This entry lists 13 crystals that contain lanthanum together with their volume per atom and effective electron mass, which I obtained from PBEsol calculations in VASP. The mean atomic mass is determined by the formula and is not a computed result.

```
crystal    structure  volume per atom (Å³)  mean atomic mass (u)  electron mass (mₑ)
LaAl2BiO6   P4_2/mcm                  10.7                    50               0.448
LaAlSi2O7         C2                  11.5                    30               0.491
La2NiHgO6        R-3                  12.9                    63               2.286
NaLaSn2O6       Imm2                  12.9                    50               0.411
LaScO3          R-3c                  13.1                    46               1.089
LaAgW2O8        C2/m                  13.6                    62               1.410
La2YAlO6        Amm2                  14.0                    49               0.692
LaLu2YO6      P4/mmm                  14.3                    67               0.661
KLa2TaO6      P2_1/c                  15.4                    59               0.928
LaTaSn2O6      Fm-3m                  15.7                    65               0.256
Ba2LaTaO6        R-3                  16.0                    69               0.783
LaCuTeS       P2_1/c                  22.6                    91               0.259
RbLaAsCl         R3m                  32.8                    84               1.009
```

RbLaAsCl has the largest volume per atom in the table, 32.8 Å³, and LaAl2BiO6 the smallest, 10.7 Å³. Where the volume per atom is larger, the mean atomic mass tends to be higher too, with some exceptions. La2YAlO6 does not fit this: its volume per atom is larger than that of La2NiHgO6 (14.0 Å³ against 12.9 Å³), yet its mean atomic mass is lower (49 u against 63 u).